Calculations with PBEsol in VASP gave the density of states near the Fermi level, band gap and mean nearest-neighbour distance of 14 crystals that contain sulfur, which are listed in the table.

\begin{tabular}{lrrr}
\hline
crystal & DOS within 0.2 eV of the Fermi level (states/eV per atom) & band gap (eV) & mean nearest-neighbour distance (Å) \\
\hline
TiS (P4/nmm) & 0.88 & 0.0 & 2.439 \\
Hg4TeSe2S (P4/mmm) & 0.52 & 0.0 & 2.726 \\
CdHg3TeS3 (Pmm2) & 0.40 & 0.0 & 2.717 \\
La2TiNiS6 (Fm-3m) & 0.31 & 0.0 & 2.446 \\
NiReS4 (P2/m) & 0.51 & 0.0 & 2.260 \\
AgHgS (Cmcm) & 0.38 & 0.0 & 2.450 \\
MnCrTeS (P3m1) & 0.55 & 0.0 & 2.497 \\
VAgS2 (R3m) & 0.49 & 0.0 & 2.454 \\
ZrSiS4 (R-3m) & 0.45 & 0.0 & 2.442 \\
Hf6FeTeS (P-6) & 0.68 & 0.0 & 2.636 \\
NiS3 (Pmmm) & 0.49 & 0.0 & 2.369 \\
In2S (Pn-3m) & 0.98 & 0.0 & 2.724 \\
TaCrS4 (Cmmm) & 0.41 & 0.0 & 2.338 \\
Ti2SeS (Imm2) & 0.19 & 0.0 & 2.496 \\
\hline
\end{tabular}

The mean nearest-neighbour distance was largest for Hg4TeSe2S and smallest for NiReS4, with values of 2.726 Å and 2.260 Å. No clear connection between the mean nearest-neighbour distance and the density of states near the Fermi level appeared in these data. TiS and AgHgS showed that a similar mean nearest-neighbour distance (2.439 Å against 2.450 Å) need not mean a similar density of states near the Fermi level: they had 0.88 states/eV per atom and 0.38 states/eV per atom.